### Transverse speed of sound and density of crystals of space group P31m

Using PBEsol in VASP 6.6.1, we calculated the transverse speed of sound and density of 10 crystals of space group P31m, and the results are listed below.

| crystal | transverse speed of sound (km/s) | density (g/cm³) |
|---|---|---|
| Ge5SnC6 | 4.76 | 6.14 |
| B6Sb5P | 4.06 | 5.86 |
| LiAl3Ag2Te6 | 1.71 | 5.66 |
| Si5PbC6 | 5.51 | 5.11 |
| Zn6P3I2Br | 1.78 | 4.60 |
| Li5AgI6 | 1.11 | 3.90 |
| Mg6Te5Se | 1.77 | 3.72 |
| Sc5AlN6 | 4.37 | 3.67 |
| Al6AsN5 | 5.13 | 3.56 |
| Al5InP6 | 3.83 | 2.85 |

For these crystals, density and transverse speed of sound do not follow each other in any clear way. Despite nearly matching density (3.72 g/cm³ for Mg6Te5Se, 3.67 g/cm³ for Sc5AlN6), the two differ clearly in transverse speed of sound, with 1.77 km/s and 4.37 km/s. Of all entries, Ge5SnC6 has the highest density at 6.14 g/cm³, and Al5InP6 has the lowest density at 2.85 g/cm³.